Calculated volume per atom and density for crystals that contain nickel

This page collects the calculated volume per atom and density of 13 crystals that contain nickel, obtained with PET-MAD-S 1.6 in UPET 0.3.1. The mean atomic mass column is derived from the formula, not computed.

```
crystal      structure  volume per atom (Å³)  density (g/cm³)  mean atomic mass (u)
LaNi              Cmcm                 22.24              7.4                  98.8
Hf2NiPtGe2       P-4m2                 17.84             11.7                 126.0
Hf2CoNi2Si4       Imm2                 15.29              7.8                  71.7
HfNiGe            Pnma                 15.12             11.3                 103.3
NiPtGe2         P2_1/m                 14.92             11.1                  99.8
Ti3NiSi4          Pmm2                 14.05              4.6                  39.3
Al2Ni        CdI2 type                 13.48              4.6                  37.6
Ni3PdSi2Ge2         Pm                 13.36              7.5                  60.5
NiMo              Pmma                 12.95              9.9                  77.3
CoNi3Si8          R-3m                 12.75              5.0                  38.3
NiSi              Pnma                 11.94              6.0                  43.4
CoNiSi2         Pmn2_1                 11.66              6.2                  43.4
NiO2              I4/m                 10.34              4.9                  30.2
```

The volume per atom ranges from 10.34 Å³ for NiO2 to 22.24 Å³ for LaNi. Volume per atom and mean atomic mass mostly rise together: a larger volume per atom usually means a higher mean atomic mass. One exception is Al2Ni compared with NiSi: a larger volume per atom (13.48 Å³ against 11.94 Å³), but a lower mean atomic mass (37.6 u against 43.4 u). The volume per atom of NiMo and of CoNi3Si8 is almost equal, 12.95 Å³ and 12.75 Å³, yet the mean atomic mass differs clearly, 77.3 u against 38.3 u. Some of these crystals exist only on paper, and calculations like these cannot tell whether all of them can be made.